We calculate the minimum direct gaps of 10 crystals that contain oxygen with vdW-DF-cx in SIESTA and collect the values in the table below. We take the crystal structures from an earlier relaxation with PBE. The formula alone fixes the mean atomic mass, so it is not a calculated result.

| crystal | structure | mean atomic mass (u) | minimum direct gap (eV) |
|---|---|---|---|
| CaZnSn2O6 | R3 | 43.89 | 1.99 |
| Ba2ZrTiO6 | Pmm2 | 50.97 | 2.72 |
| ScInO3 | R32 | 41.55 | 2.92 |
| Sr4TaAlO8 | C2/m | 49.03 | 3.14 |
| AlGaIn2O6 | R3 | 42.23 | 1.90 |
| SrHfSnPbO6 | Pmmm | 68.80 | 3.16 |
| SrTiO3 | cubic perovskite | 36.70 | 2.19 |
| La3LuO6 | R-3 | 68.77 | 3.72 |
| TaAlN2O | Cc | 50.39 | 3.02 |
| AlInO3 | I4/mcm | 37.96 | 0.70 |

Of all entries, La3LuO6 reaches the largest minimum direct gap (3.72 eV), while AlInO3 stays at the smallest (0.70 eV). Crystals with a higher mean atomic mass mostly have a larger minimum direct gap as well.

CaZnSn2O6 breaks the pattern relative to ScInO3. Its mean atomic mass is higher (43.89 u against 41.55 u), and still its minimum direct gap is smaller (1.99 eV against 2.92 eV). A further counterexample comes from Ba2ZrTiO6 and Sr4TaAlO8. The mean atomic mass of Ba2ZrTiO6 (50.97 u) exceeds that of Sr4TaAlO8 (49.03 u), yet Ba2ZrTiO6 has a minimum direct gap of 2.72 eV, which is smaller than the 3.14 eV of Sr4TaAlO8. The mean minimum direct gap is 1.84 eV for the 3 crystals that contain indium and 2.85 eV for all others.